### Minimum direct gap, density and volume per atom of crystals of three elements

The minimum direct gap, density and volume per atom of 19 crystals of three elements were calculated with LAK, using VASP, and are given in the table. The mean atomic mass column comes from the formula, not from the calculations.

```
crystal          structure  minimum direct gap (eV)  mean atomic mass (u)  density (g/cm³)  volume per atom (Å³)
MgHgTe2                R3m                      0.5                 120.0              5.5                36.230
ScBiO3    cubic perovskite                      1.4                  60.4              7.3                13.669
In2AsP                P3m1                      0.7                  83.9              4.9                28.347
AlIn3N4              P-43m                      1.1                  53.4              6.1                14.552
NaZnAs        half-Heusler                      0.7                  54.4              4.3                20.971
ScIn3N4               P3m1                      1.0                  55.7              5.8                15.833
In4P3N               P-43m                      0.3                  70.8              5.0                23.732
BC2N                  Pmm2                      2.5                  12.2              3.4                 5.960
Cs2PbCl6             Fm-3m                      1.5                  76.2              4.0                31.701
GaInAs2                R3m                      0.2                  83.6              5.2                26.944
LiNbO3    cubic perovskite                      3.1                  29.6              4.0                12.374
Pb2SeS                Pmmm                      1.1                 131.4              7.3                29.720
Pb2SeS              P4/mmm                      1.1                 131.4              7.3                29.729
SrHfO3                Imma                      4.9                  62.8              7.5                13.838
TiSiO4             P-42_1m                      2.1                  23.3              4.2                 9.217
BaPbO3              I4/mcm                      0.2                  78.5              8.0                16.334
TlPbI3                Cmcm                      2.6                 158.5              5.9                44.727
YAl2N3                P3m1                      3.2                  30.8              3.9                12.975
BaTiO3    cubic perovskite                      2.4                  46.6              5.9                13.238
```

The volume per atom of TlPbI3, 44.727 Å³, is the largest in the table. That of BC2N, 5.960 Å³, is the smallest. On the whole, volume per atom follows mean atomic mass: the higher the mean atomic mass, the larger the volume per atom, with exceptions.

Compare In2AsP and Cs2PbCl6. In2AsP has a higher mean atomic mass (83.9 u vs 76.2 u), but its volume per atom is smaller: 28.347 Å³ vs 31.701 Å³. For the 5 crystals that contain lead, mean volume per atom is 30.442 Å³. For all others it is 17.706 Å³.